# Films that contain oxygen: net spin moment per atom, density of states near the Fermi level and work function

The following table holds calculated net spin moment per atom, density of states near the Fermi level and work function for 7 films that contain oxygen. SIESTA 5.4.2 was used with PBEsol for all of them. These calculations start from structures relaxed with r2SCAN.

| crystal | crystal structure | film | net moment per atom (μB) | DOS within 0.2 eV of the Fermi level (states/eV per atom) | work function (eV) |
|---|---|---|---|---|---|
| La2CoCuO6(11-20) | R-3 | 8.2 Å | 0.261 | 0.63 | 5.190 |
| VO2(101) | P4_2/mnm | 7.2 Å | 0.333 | 0.27 | 4.691 |
| NbCrO4(100) | I-4m2 | 5.8 Å | 0.465 | 0.27 | 4.617 |
| Ba2FeBiO6(110) | Fm-3m | 11.7 Å | 0.300 | 0.06 | 4.232 |
| TiFeO3(0001) | R-3 | 9.2 Å | 0.800 | 0.48 | 3.945 |
| Sr2FeO3(010) | Immm | 7.6 Å | 0.559 | 0.60 | 1.813 |
| Sr2VO4(001) | I4/mmm | 18.8 Å | 0.115 | 0.34 | 1.337 |

- In this table the net spin moment per atom and the work function show no clear relation.
- Group the crystals by whether they contain iron. There are 3 that do, with a mean net spin moment per atom of 0.553 μB. The others have a mean net spin moment per atom of 0.294 μB.
- The net spin moment per atom ranges from 0.115 μB for Sr2VO4(001) to 0.800 μB for TiFeO3(0001).